## Results for films that contain selenium: band gap and ionisation energy

For 12 films that contain selenium, the band gap and ionisation energy were calculated with PBE using CP2K, and the results are gathered in the following table. The calculations start from crystal structures that had already been relaxed with PBEsol.

```
crystal,crystal structure,film,band gap (eV),ionisation energy (eV)
Zn3SeS2(11-20),P3m1,3.9 Å,2.749,5.955
Zn2SeS(11-20),R3m,7.8 Å,2.241,5.856
Cd4Te2SeS(010),Cm,11.0 Å,1.262,5.392
ZnHgSeS(11-20),R3m,8.1 Å,1.252,5.711
Pb5Se2S3(11-20),R-3m,8.5 Å,1.176,4.625
TaInSe2S2(001),P2_1/c,6.3 Å,0.844,5.723
Bi2Se2O(100),P4/nmm,8.1 Å,0.783,5.298
PdSeS(100),Pca2_1,5.8 Å,0.694,5.357
Sc2TeSe2(100),I-4m2,8.2 Å,0.296,5.372
Pb6TeSe2S3(100),C2/m,19.2 Å,0.250,4.252
CuAgSnSe3(010),Cm,6.2 Å,0.208,5.019
Co2GeSeS2(001),P2_1,11.1 Å,0.174,5.078
```

Of all the crystals listed, Zn3SeS2(11-20) shows the highest ionisation energy (5.955 eV), while the lowest ionisation energy belongs to Pb6TeSe2S3(100) (4.252 eV). Looking across the table, the ionisation energy is mostly higher where the band gap is larger, even if this does not hold for every pair of crystals. Pb5Se2S3(11-20) runs against this tendency: its band gap of 1.176 eV is larger than that of Sc2TeSe2(100) (0.296 eV), yet its ionisation energy, 4.625 eV, is lower than the 5.372 eV found for Sc2TeSe2(100). For the 3 crystals that contain zinc, the ionisation energy averages 5.841 eV, whereas for the remaining crystals it averages 5.124 eV.